I computed band gaps for 9 crystals of four elements with BLYP, using VASP. The results are in the table. The geometries come from an earlier PBE relaxation. I took the mean atomic mass from the formula, not from the calculations.

| crystal | mean atomic mass (u) | band gap (eV) |
|---|---|---|
| Sr2ZrHfO6 (I4/m) | 54.1 | 3.9 |
| LaY3Al4O12 (Im-3m) | 35.3 | 3.1 |
| Y2TaBiO7 (Imma) | 61.8 | 2.2 |
| BiSbAs2O10 (P-1) | 45.8 | 1.1 |
| HfPtSe2S2 (Imm2) | 99.3 | 0.4 |
| GaCuAsBr (R3m) | 72.0 | 0.3 |
| KLaIrO4 (I4mm) | 62.0 | 0.0 |
| Cs2AuPtF6 (Fm-3m) | 77.2 | 0.0 |
| CsMnAs2Te7 (C2) | 111.9 | 0.0 |

The mean atomic mass hardly differs between Y2TaBiO7 (61.8 u) and KLaIrO4 (62.0 u). The band gap does: 2.2 eV against 0.0 eV. The mean atomic mass and the band gap tend to move in opposite directions here. One exception: HfPtSe2S2 has a higher mean atomic mass than KLaIrO4, 99.3 u against 62.0 u, but its band gap is larger, 0.4 eV against 0.0 eV. I split the table: 5 crystals contain oxygen, with a mean band gap of 2.1 eV. The rest have a mean of 0.2 eV.